## Computed Poisson's ratio and effective hole mass of selected crystals of space group Pm that contain phosphorus

For 13 crystals of space group Pm that contain phosphorus, Poisson's ratio and effective hole mass were computed at the PBEsol level using VASP and are summarized in the table.

| crystal | Poisson's ratio | hole mass (mₑ) |
|---|---|---|
| Al7GaP8 | 0.279 | 0.42 |
| Ga2Sb2As3P | 0.278 | 0.39 |
| Al2B2PN3 | 0.270 | 0.39 |
| Al2GaBP2N2 | 0.280 | 0.38 |
| Al4PN3 | 0.275 | 0.38 |
| Al3InP4 | 0.287 | 0.37 |
| Al4Sb2AsP | 0.272 | 0.32 |
| Al4As3P | 0.278 | 0.31 |
| Al8As5P3 | 0.272 | 0.28 |
| Al6As5P | 0.271 | 0.25 |
| Al3GaSb3P | 0.274 | 0.20 |
| Al4Ga2Sb3As2P | 0.267 | 0.15 |
| Al2In2SbAsP2 | 0.286 | 0.14 |

No correlation between Poisson's ratio and effective hole mass can be identified from these values.